Using PET-MAD-S 1.6 in UPET, we calculated the maximum zone-centre phonon frequency without LO shift, elastic constant C44, mean nearest-neighbour distance and elastic constant C12 of 17 crystals of space group R3m that contain sulfur, and the results are collected in the table below.

```
crystal     max. phonon at Γ, no LO shift (cm⁻¹)  C44 (GPa)  mean nearest-neighbour distance (Å)  C12 (GPa)
Sc2CS                                      655.2       9.88                               2.2142       60.6
Hg5SeS4                                    271.0      10.49                               2.5814       46.8
Hg5Se4S                                    239.4      10.91                               2.6497       37.8
CuPb4Se4S4                                 289.5      13.85                               2.5691       30.4
CdCu4S5                                    329.9      14.90                               2.2754       67.5
Sn4Te3SeS4                                 297.9      16.48                               2.6946       30.6
Pt4Te3SeS4                                 314.9      17.04                               2.4830       34.5
CdZnS2                                     329.1      18.67                               2.3845       46.5
Zn3Cd2SeS4                                 338.4      19.05                               2.4066       46.0
MgZn3HgS5                                  393.8      20.93                               2.3658       50.8
Zn5Te4S                                    304.2      22.99                               2.5495       33.1
TaRe3Te4S4                                 391.0      23.10                               2.4946       56.3
Hf4SeS7                                    326.8      28.02                               2.5587       26.3
Cd2SnPb2S5                                 258.3      29.27                               2.8260       50.4
Be4CdS5                                    658.2      37.94                               2.1351       49.2
Mg3Pb5SeS7                                 316.5      44.30                               2.8384       39.3
B2CS                                      1058.0     145.09                               1.6925       82.9
```

B2CS has the highest maximum zone-centre phonon frequency without LO shift in the table, 1058.0 cm⁻¹, and Hg5Se4S the lowest maximum zone-centre phonon frequency without LO shift, 239.4 cm⁻¹. The maximum zone-centre phonon frequency without LO shift and the mean nearest-neighbour distance pull in opposite directions for most of these crystals, a higher maximum zone-centre phonon frequency without LO shift generally coming with a smaller mean nearest-neighbour distance. The comparison of Mg3Pb5SeS7 with Hg5SeS4 goes against the trend. With 316.5 cm⁻¹ to 271.0 cm⁻¹, Mg3Pb5SeS7 has the higher maximum zone-centre phonon frequency without LO shift, but with 2.8384 Å to 2.5814 Å, its mean nearest-neighbour distance is the larger of the two. Those 8 crystals that contain selenium come out at 299.3 cm⁻¹ for the mean maximum zone-centre phonon frequency without LO shift, and the remaining crystals at 486.4 cm⁻¹.

It is worth remembering that such calculations say nothing about whether every one of these crystals can be synthesised. Some are known only as predictions.